**Exercise: elastic constant C13, formation energy, elastic constant C11 and mean nearest-neighbour distance for a set of crystals that contain gallium**

We begin with a table of 12 crystals that contain gallium, giving the elastic constant C13, formation energy, elastic constant C11 and mean nearest-neighbour distance of each as calculated with PET-OMAD-S+D3(BJ) in the program UPET.

```
crystal              C13 (GPa)  formation energy (eV/atom)  C11 (GPa)  mean nearest-neighbour distance (Å)
ScAl2GaN4 (R3m)           83.1                       −1.33      504.9                                 2.07
Sc2Al3GaN6 (P3m1)         85.2                       −1.49      492.2                                 2.08
GaBAsN (P-6m2)             6.0                        0.18      376.3                                 1.89
Sc2GaIn2N5 (R3m)         112.3                       −0.89      360.7                                 2.21
GaInB2N4 (P-42m)         165.8                       −0.41      348.7                                 1.73
Al4GaInN6 (R3)           108.8                       −1.13      330.7                                 1.91
Ga6InN7 (R3m)             92.1                       −0.55      316.4                                 1.94
YGaIn4N6 (P-3m1)         103.7                       −0.32      299.1                                 2.28
Ga4InP5 (I-4m2)           63.2                       −0.32      145.2                                 2.36
Ga2SbAs (P-4m2)           47.6                       −0.15      112.0                                 2.49
GaAg2BSe4 (I-4)           63.6                       −0.19      100.0                                 2.23
Al2Ga2Te2SeS (P3m1)       15.3                       −0.38       82.2                                 2.49
```

As a general tendency, where the elastic constant C11 is higher, the mean nearest-neighbour distance is smaller. Compare ScAl2GaN4 with GaInB2N4: ScAl2GaN4 has the higher elastic constant C11, 504.9 GPa as against 348.7 GPa, and yet its mean nearest-neighbour distance (2.07 Å) is larger than that of GaInB2N4 (1.73 Å).

Comparing Sc2Al3GaN6 with Al4GaInN6 gives another exception. Although Sc2Al3GaN6 has the higher elastic constant C11, at 492.2 GPa against 330.7 GPa, its mean nearest-neighbour distance of 2.08 Å is larger than the 1.91 Å found for Al4GaInN6. Splitting the table, the mean elastic constant C11 is 378.6 GPa for the 8 crystals that contain nitrogen and 109.8 GPa for the remaining ones. The elastic constant C11 is highest for ScAl2GaN4 (504.9 GPa) and lowest for Al2Ga2Te2SeS (82.2 GPa).